## Calculated effective electron mass, effective hole mass and band gap of crystals that contain tin

We calculated the effective electron mass, effective hole mass and band gap of 10 crystals that contain tin with PBE, using SIESTA, and collected the results in the table. The crystal structures were relaxed beforehand with another method, r2SCAN. You can get the mean atomic mass from the formula alone, without any calculation of the crystal.

| crystal | mean atomic mass (u) | electron mass (mₑ) | hole mass (mₑ) | band gap (eV) |
|---|---|---|---|---|
| HfSn5N8 (I-4) | 63.1 | 0.11 | 0.43 | 0.408 |
| HfSnSO2 (P4/mmm) | 72.3 | 0.13 | 0.12 | 0.708 |
| Si9Ge2Sn (Cm) | 43.1 | 0.28 | 0.19 | 0.346 |
| HfSnS4 (I2_12_12_1) | 70.9 | 0.28 | 1.06 | 0.477 |
| Si2SnPbO8 (Pm) | 42.5 | 0.29 | 2.64 | 0.684 |
| Si5SnC6 (C2) | 27.6 | 0.29 | 0.53 | 1.402 |
| Zr3SnPb2O9 (P-3m1) | 63.4 | 0.31 | 0.50 | 2.245 |
| Si4GeSn2PbO16 (Cm) | 36.9 | 0.31 | 1.57 | 1.429 |
| Hf2SnPbO6 (Amm2) | 77.9 | 0.35 | 0.59 | 2.300 |
| ScTaSn2O6 (Amm2) | 55.9 | 0.39 | 0.58 | 2.295 |

As a rule, the larger the effective electron mass, the larger the band gap, though not without exceptions. One pair that goes against it is Si9Ge2Sn (effective electron mass 0.28 mₑ, band gap 0.346 eV) and HfSnSO2 (effective electron mass 0.13 mₑ, band gap 0.708 eV). Si9Ge2Sn has the larger effective electron mass, yet its band gap is smaller. Take the 6 crystals that contain oxygen. Their mean band gap is 1.610 eV, against 0.658 eV for the others.